Crystals of space group Amm2 and their calculated mean nearest-neighbour distance and density

These 11 crystals of space group Amm2 are listed with their mean nearest-neighbour distance and density, which we calculated with r2SCAN+SOC in the unnamed code. The formula alone gives the mean atomic mass. It does not depend on the calculations.

```
crystal     mean nearest-neighbour distance (Å)  mean atomic mass (u)  density (g/cm³)
Ba2Na3SrP3                                3.069                  58.2            3.526
CrWSi2Ge2                                 2.567                  72.9            8.945
Ta5V3N8                                   2.141                  73.1           12.286
WMoSi2Ge2                                 2.622                  80.2            9.375
Ta5Nb3N8                                  2.202                  81.0           12.670
W2Si3Ge                                   2.602                  87.4           10.510
ZrVW2N2                                   2.021                  89.6           11.686
Ti2Pd3WGe3                                2.536                  90.7            9.796
ZrW2MoN2                                  2.057                  97.1           12.224
Zr2TeSe                                   2.790                  97.3            7.295
W2SiGe3                                   2.643                 102.3           11.598
```

The highest density belongs to Ta5Nb3N8, at 12.670 g/cm³, and the lowest density to Ba2Na3SrP3, at 3.526 g/cm³. On the whole, the crystals with a higher density are the ones with a smaller mean nearest-neighbour distance. The trend fails for Ta5Nb3N8 and ZrVW2N2. Ta5Nb3N8 leads in density, 12.670 g/cm³ to 11.686 g/cm³, and yet its mean nearest-neighbour distance of 2.202 Å is larger than the 2.021 Å of ZrVW2N2. ZrVW2N2 and W2SiGe3 match in density, 11.686 g/cm³ to 11.598 g/cm³, yet differ clearly in mean nearest-neighbour distance, 2.021 Å to 2.643 Å. For the 4 crystals that contain nitrogen, the mean density comes to 12.216 g/cm³. The others average 8.721 g/cm³.